Values of ionisation energy and minimum direct gap were computed with r2SCAN+D3(BJ)-ATM in the unnamed code for 9 films with (110) faces. They are listed below.

```
crystal        crystal structure             film  ionisation energy (eV)  minimum direct gap (eV)
K2NaAlF6(110)              Fm-3m           11.5 Å                     7.9                     6.43
KF(110)                rock salt           20.6 Å                     5.9                     5.52
ThSiO4(110)             I4_1/amd            5.0 Å                     7.1                     4.37
ThCl4(110)              I4_1/amd           17.9 Å                     8.5                     4.11
Bi2SeO6(110)                Ccce           10.7 Å                     6.8                     3.20
C(110)                   diamond  8.8 Å, H-capped                     3.1                     2.50
Cs2PtBr6(110)              Fm-3m            7.5 Å                     6.7                     1.87
Sr2ZnAsP(110)             Cmc2_1           12.2 Å                     2.7                     1.02
CdGeAs2(110)               I-42d           16.8 Å                     5.2                     0.87
```

With 8.5 eV, ThCl4(110) has the highest ionisation energy in the table, while Sr2ZnAsP(110) has the lowest, 2.7 eV. Crystals with a higher ionisation energy mostly also have a larger minimum direct gap. This does not hold for ThCl4(110) and KF(110): ThCl4(110) has the higher ionisation energy of the two, 8.5 eV compared with 5.9 eV, while its minimum direct gap of 4.11 eV is smaller than the 5.52 eV of KF(110).